Computed ionisation energy, band gap and electron affinity in films that contain phosphorus

The table below lists the ionisation energy, band gap and electron affinity of 9 films that contain phosphorus, which I calculated with HSE06@PBE in GPAW 26.7.0. Before these calculations, the structures had been relaxed with another method, namely PBEsol.

\begin{tabular}{lrrrrr}
\hline
crystal & crystal structure & film & ionisation energy (eV) & band gap (eV) & electron affinity (eV) \\
\hline
AlIn4As2P3(010) & Cm & 4.2 Å & 5.8 & 2.351 & 3.43 \\
Al3Ga2AsP4(010) & Cm & 7.8 Å & 6.0 & 1.961 & 4.00 \\
ZnPbPF(100) & P4/nmm & 4.0 Å & 5.0 & 2.244 & 2.72 \\
Al5As3P2(100) & Imm2 & 5.9 Å & 5.9 & 0.901 & 4.95 \\
AlGaInP3(11-20) & P3m1 & 5.9 Å & 5.9 & 1.204 & 4.69 \\
BPC2(110) & P222\_1 & 5.7 Å & 4.7 & 0.479 & 4.24 \\
AlInAsP(010) & Cc & 8.2 Å & 5.7 & 1.960 & 3.75 \\
Li3AgPCl(11-20) & R3m & 7.1 Å & 5.0 & 2.593 & 2.38 \\
Zn2PI(11-20) & R3m & 8.1 Å & 6.0 & 2.856 & 3.15 \\
\hline
\end{tabular}

I find the largest band gap for Zn2PI(11-20), at 2.856 eV, and the smallest for BPC2(110), at 0.479 eV. On the whole, crystals with a larger electron affinity have a smaller band gap, though the rule is not strict. Not every pair fits. For AlIn4As2P3(010) and ZnPbPF(100) the electron affinity is 3.43 eV and 2.72 eV, the band gap 2.351 eV and 2.244 eV, so AlIn4As2P3(010) has the larger band gap in spite of its larger electron affinity.